The change in volume per atom, maximum atomic spin moment, maximum gap near the Fermi level and distance to the site's neighbours of 7 point defects in crystals that contain cadmium are tabulated below. I obtained them from calculations with PBE, carried out in the unnamed plane-wave code.

```
crystal     crystal structure                                                              defect  change in volume (%)  max. spin moment of an atom (μB)  max. gap near the Fermi level (eV)  mean distance to neighbours (Å)
CdSnF6                    R-3  Ga-doped, +3% biaxial strain in the (0001) plane, cell of 32 atoms                 -1.23                             0.142                               3.758                            1.921
V2Cd2O7                  C2/m                                           F-doped, cell of 33 atoms                 -0.14                             0.261                               2.397                            1.971
ZnCdGeSnO6                 R3                                          Al-doped, cell of 40 atoms                 -4.82                             0.075                               1.597                            1.952
MgCdSn2O6                  R3                                          In-doped, cell of 40 atoms                  0.50                             0.092                               1.576                            2.199
MgCdS2                   P3m1                                          Mn-doped, cell of 36 atoms                 -1.04                             4.080                               1.501                            2.418
Li2Mn3CdO8               R-3m                                          Mg-doped, cell of 28 atoms                 -1.28                             2.344                               0.841                            1.976
CdS                     I-4m2                     12.5% Mn, +2% biaxial strain in the (001) plane                 -1.94                             4.144                               0.546                            2.457
```

No crystal in the table exceeds CdS with 12.5% Mn in maximum atomic spin moment (4.144 μB), and none falls below Al-doped ZnCdGeSnO6 (0.075 μB). Crystals with a larger maximum atomic spin moment tend to have a larger distance to the site's neighbours as well, though not in every case.

Not every crystal fits. Compared with In-doped MgCdSn2O6, F-doped V2Cd2O7 has a larger maximum atomic spin moment (0.261 μB versus 0.092 μB) but a smaller distance to the site's neighbours (1.971 Å versus 2.199 Å). The 3 crystals that contain tin have a mean maximum atomic spin moment of 0.103 μB. For the others the mean is 2.707 μB.